Computed values of maximum zone-centre phonon frequency without LO shift, Young's modulus, mean nearest-neighbour distance and bulk modulus for crystals that contain oxygen

The maximum zone-centre phonon frequency without LO shift, Young's modulus, mean nearest-neighbour distance and bulk modulus of 14 crystals that contain oxygen were calculated with SevenNet-l3i5 by means of SevenNet 0.13.0. The values are reported in the table below.

<table>
<tr><th>crystal</th><th>structure</th><th>max. phonon at Γ, no LO shift (cm⁻¹)</th><th>Young's modulus (GPa)</th><th>mean nearest-neighbour distance (Å)</th><th>bulk modulus (GPa)</th></tr>
<tr><td>LiFeS2O8</td><td>C2/m</td><td>1225.7</td><td>54.54</td><td>1.5613</td><td>30</td></tr>
<tr><td>HfV3O8</td><td>Pm</td><td>905.3</td><td>55.01</td><td>1.8315</td><td>48</td></tr>
<tr><td>TaAg2SbO6</td><td>R-3</td><td>832.0</td><td>196.68</td><td>2.0856</td><td>178</td></tr>
<tr><td>Zr3Hf3Ti2O16</td><td>C2</td><td>755.9</td><td>136.53</td><td>1.9860</td><td>181</td></tr>
<tr><td>VGeO4</td><td>Cmmm</td><td>736.7</td><td>285.05</td><td>1.9103</td><td>238</td></tr>
<tr><td>HfNiO3</td><td>R3c</td><td>703.3</td><td>187.81</td><td>2.0464</td><td>175</td></tr>
<tr><td>ZrNbPb2O6</td><td>R3m</td><td>699.4</td><td>103.17</td><td>2.1434</td><td>124</td></tr>
<tr><td>Ba3Zr2HfO9</td><td>P4/mmm</td><td>696.4</td><td>228.50</td><td>2.2874</td><td>152</td></tr>
<tr><td>Rb2Sn2O5</td><td>P4/mmm</td><td>675.8</td><td>94.79</td><td>2.2463</td><td>75</td></tr>
<tr><td>Ti2SnPbO6</td><td>R-3</td><td>615.6</td><td>81.75</td><td>2.0014</td><td>79</td></tr>
<tr><td>Sr2LiAuO4</td><td>P4/mmm</td><td>570.7</td><td>110.24</td><td>2.2040</td><td>78</td></tr>
<tr><td>GaCuO2</td><td>R3m</td><td>564.4</td><td>52.53</td><td>1.9123</td><td>101</td></tr>
<tr><td>K2LiOs2O6</td><td>R-3</td><td>535.8</td><td>64.60</td><td>2.1580</td><td>67</td></tr>
<tr><td>Na7InO4</td><td>Cmmm</td><td>329.4</td><td>31.63</td><td>2.3077</td><td>27</td></tr>
</table>

At one end of the range lies VGeO4, with a Young's modulus of 285.05 GPa, and at the other end lies Na7InO4, with a Young's modulus of 31.63 GPa. As a rule, though not without exceptions, the crystals with the higher Young's moduli are also those with the higher bulk moduli. The tendency does not hold for Ba3Zr2HfO9 and Zr3Hf3Ti2O16. Here Ba3Zr2HfO9 has the higher Young's modulus (228.50 GPa, against 136.53 GPa for Zr3Hf3Ti2O16), but its bulk modulus, 152 GPa, is lower than the 181 GPa found for Zr3Hf3Ti2O16.